What follows is a set of 13 crystals that contain magnesium, with the volume per atom and minimum direct gap of each worked out by calculation with PBE+D3(BJ) in VASP 6.6.1.

<table>
<tr><th>crystal</th><th>volume per atom (Å³)</th><th>minimum direct gap (eV)</th></tr>
<tr><td>MgB2I8 (P-3m1)</td><td>39.032</td><td>0.92</td></tr>
<tr><td>MgZn2PbTe4 (P-4m2)</td><td>33.567</td><td>1.39</td></tr>
<tr><td>MgHgSe2 (P-6m2)</td><td>29.258</td><td>0.26</td></tr>
<tr><td>MgZnAsI (P3m1)</td><td>28.456</td><td>0.55</td></tr>
<tr><td>Mg2CdCl6 (C2/m)</td><td>23.093</td><td>4.17</td></tr>
<tr><td>MgSn2O3 (Cmm2)</td><td>17.213</td><td>1.36</td></tr>
<tr><td>Mg3Zn2S5 (I4/mmm)</td><td>16.638</td><td>1.40</td></tr>
<tr><td>MgZrO3 (P4mm)</td><td>14.261</td><td>2.83</td></tr>
<tr><td>MgI2O6 (P3)</td><td>14.136</td><td>3.46</td></tr>
<tr><td>CaMg2N2 (P-3m1)</td><td>12.899</td><td>2.25</td></tr>
<tr><td>MgF2 (CdI2 type)</td><td>11.988</td><td>6.80</td></tr>
<tr><td>MgSiN2 (Pna2_1)</td><td>10.566</td><td>4.64</td></tr>
<tr><td>Mg3ZnO4 (Pm-3m)</td><td>9.454</td><td>3.44</td></tr>
</table>

The minimum direct gap spans the range from 0.26 eV for MgHgSe2 to 6.80 eV for MgF2. A larger minimum direct gap tends to go with a smaller volume per atom in this table. The comparison of Mg2CdCl6 with CaMg2N2 goes against the trend. With 4.17 eV to 2.25 eV, Mg2CdCl6 has the larger minimum direct gap, but with 23.093 Å³ to 12.899 Å³, its volume per atom is the larger of the two. With a minimum direct gap of 1.39 eV, MgZn2PbTe4 nearly matches Mg3Zn2S5 at 1.40 eV, yet the two part company on volume per atom, with 33.567 Å³ and 16.638 Å³.